### Crystals of space group Cm compared by mean nearest-neighbour distances

For this exercise we calculated the mean nearest-neighbour distances of 11 crystals of space group Cm with PET-MAD-S 1.6, using UPET, and collected the results in the table. Unlike the other values, the mean atomic mass needs no calculation beyond the formula.

```
crystal,mean nearest-neighbour distance (Å),mean atomic mass (u)
Ge5C7,1.7555,37.3
Si7C5,1.8669,21.4
Ga6PN5,1.9819,43.3
Y3AlGaN5,2.1440,43.3
In4Te3O3,2.3470,89.0
Si5Ge3,2.3770,44.8
Al3Ga2SbP4,2.3958,46.6
Zn10TeSe8S,2.4373,72.3
HfMoAs4,2.6063,95.7
Al5In2Sb6As,2.6401,83.6
In4Sb3P,2.6942,106.9
```

Crystals with a larger mean nearest-neighbour distance mostly have a higher mean atomic mass as well, although this is a tendency rather than a strict rule. Compare Al3Ga2SbP4 with In4Te3O3. Although Al3Ga2SbP4 has the larger mean nearest-neighbour distance of the two (2.3958 Å against 2.3470 Å), its mean atomic mass of 46.6 u is lower than the 89.0 u of In4Te3O3. Of the crystals in the table, In4Sb3P has the largest mean nearest-neighbour distance, 2.6942 Å, and Ge5C7 has the smallest, 1.7555 Å. A calculation like this cannot show that a crystal can be made, and some of the crystals listed have so far existed only on paper.